In this table you will find 7 films with (0001) faces. I computed their density of states near the Fermi level and surface energy with PBE, running GPAW.

```
crystal       crystal structure    film  DOS within 0.2 eV of the Fermi level (states/eV per atom)  surface energy (J/m²)
TaW3(0001)                 R-3m   5.6 Å                                                      0.962                   3.45
TaCo3(0001)                R-3m  10.4 Å                                                      1.559                   2.74
Ru3Re(0001)            P6_3/mmc   6.5 Å                                                      0.801                   2.66
Zr3N2(0001)                R-3c   5.2 Å                                                      1.074                   2.32
Fe3Ni2(0001)               R-3m   8.2 Å                                                      1.388                   2.23
Li3Ga2(0001)               R-3m  18.4 Å                                                      0.353                   1.63
Pd2Rh(0001)           CdI2 type  20.2 Å                                                      2.073                   1.33
```

Knowing the density of states near the Fermi level of a crystal in this table tells us little about its surface energy. If we sort the table by density of states near the Fermi level, Li3Ga2(0001) comes at one end with 0.353 states/eV per atom and Pd2Rh(0001) at the other with 2.073 states/eV per atom.